### Effective electron mass, effective hole mass, mean nearest-neighbour distance and formation energy for crystals of three elements: calculated values

For 7 crystals of three elements, we calculated effective electron mass, effective hole mass, mean nearest-neighbour distance and formation energy with LDA as implemented in GPAW, and the results are collected below.

| crystal | structure | electron mass (mₑ) | hole mass (mₑ) | mean nearest-neighbour distance (Å) | formation energy (eV/atom) |
|---|---|---|---|---|---|
| AlGa4As5 | Cm | 0.04 | 0.107 | 2.44 | -0.344 |
| Mg3HgSe4 | P-43m | 0.13 | 0.349 | 2.55 | -0.978 |
| ScCuS2 | P3m1 | 0.62 | 0.364 | 2.30 | -1.462 |
| LiAlTe2 | I-42d | 0.37 | 0.401 | 2.62 | -0.684 |
| HfSnO3 | R3m | 0.39 | 0.868 | 2.04 | -2.824 |
| Mg2ZnO3 | P-3m1 | 0.33 | 1.074 | 2.08 | -2.569 |
| Si3SnO8 | R3m | 0.75 | 2.159 | 1.63 | -2.567 |

For the mean nearest-neighbour distance, the extremes are LiAlTe2 (2.62 Å) and Si3SnO8 (1.63 Å). As a rule, crystals with a larger mean nearest-neighbour distance here also have a higher formation energy, though not every pair follows it. The tendency does not hold for Mg3HgSe4 and AlGa4As5. The mean nearest-neighbour distance is 2.55 Å for Mg3HgSe4 and 2.44 Å for AlGa4As5, while the formation energy is -0.978 eV/atom and -0.344 eV/atom respectively, so the formation energy of Mg3HgSe4 is lower.